Here we look at 9 crystals that contain hafnium. Their volume per atom and density of states near the Fermi level were calculated with PBE in GPAW and are given in the table. The mean atomic mass in the table is not a result of the calculations. It follows directly from the formula.

<table>
<tr><th>crystal</th><th>mean atomic mass (u)</th><th>volume per atom (Å³)</th><th>DOS within 0.2 eV of the Fermi level (states/eV per atom)</th></tr>
<tr><td>HfMo (Cmmm)</td><td>137.2</td><td>18.431</td><td>1.09</td></tr>
<tr><td>ZrHfWC (P-6m2)</td><td>116.4</td><td>16.517</td><td>0.90</td></tr>
<tr><td>HfTaSi (P3_212)</td><td>129.2</td><td>17.884</td><td>0.70</td></tr>
<tr><td>Rb2HfCdSe4 (P-6m2)</td><td>97.2</td><td>36.003</td><td>0.55</td></tr>
<tr><td>Hf3AlN (Cmcm)</td><td>115.3</td><td>16.888</td><td>0.49</td></tr>
<tr><td>HfTaNb2Si4 (Pmmm)</td><td>82.2</td><td>16.300</td><td>0.45</td></tr>
<tr><td>YHfRu2 (P4/mmm)</td><td>117.4</td><td>18.342</td><td>0.42</td></tr>
<tr><td>Hf2Ti2CN3 (Pmm2)</td><td>63.3</td><td>10.973</td><td>0.37</td></tr>
<tr><td>Hf2TiC2N (P-3m1)</td><td>73.8</td><td>11.614</td><td>0.18</td></tr>
</table>

The volume per atom spans from 10.973 Å³ for Hf2Ti2CN3 to 36.003 Å³ for Rb2HfCdSe4. Crystals with a higher mean atomic mass mostly have a larger volume per atom as well. The tendency does not hold everywhere. Compare HfTaSi and Rb2HfCdSe4: the mean atomic mass is 129.2 u for HfTaSi and 97.2 u for Rb2HfCdSe4, while the volume per atom is 17.884 Å³ for HfTaSi and 36.003 Å³ for Rb2HfCdSe4, so the volume per atom of HfTaSi is smaller. Not every crystal in this set is necessarily one that can be made. Calculations like these do not settle that question, and some of the entries exist only on paper.